# Crystals of two elements: densities

We ran PBE calculations in the unnamed plane-wave code for 10 crystals of two elements. The table shows the resulting densities. The mean atomic mass is not a calculated result. It follows from the formula.

| crystal | structure | mean atomic mass (u) | density (g/cm³) |
|---|---|---|---|
| Cs2Ta | P6/mmm | 148.9 | 5.96 |
| Ta3H2 | R-3c | 109.0 | 15.17 |
| Sc2Pb | P6/mmm | 99.0 | 6.82 |
| HfN | zinc blende | 96.2 | 10.77 |
| Al3Ag4 | P6/mmm | 73.2 | 6.64 |
| Sc2I | I4/mmm | 72.3 | 4.50 |
| FeNi3 | I4/mmm | 58.0 | 8.66 |
| NbP3 | I4/mmm | 46.5 | 5.20 |
| Si2C | P-62m | 22.7 | 3.44 |
| Si2B | P4/nmm | 22.3 | 3.18 |

The density spans from 3.18 g/cm³ for Si2B to 15.17 g/cm³ for Ta3H2. Crystals with a higher mean atomic mass tend to have a higher density as well. Not all crystals follow it. Cs2Ta has a higher mean atomic mass than HfN, 148.9 u versus 96.2 u. Its density, however, is lower: 5.96 g/cm³ versus 10.77 g/cm³. Cs2Ta has the heavier atoms, but it is the less dense crystal. The reason is the space per atom. It is 41.53 Å³ for Cs2Ta and 14.85 Å³ for HfN. Density is mean atomic mass over volume per atom. There is a further exception. Al3Ag4 has a higher mean atomic mass than FeNi3, 73.2 u against 58.0 u. Its density, however, is lower. The values are 6.64 g/cm³ for Al3Ag4 and 8.66 g/cm³ for FeNi3. The volume per atom is 18.31 Å³ for Al3Ag4 and 11.11 Å³ for FeNi3. This explains why Al3Ag4 is less dense, even with heavier atoms. Density is mass per atom divided by volume per atom.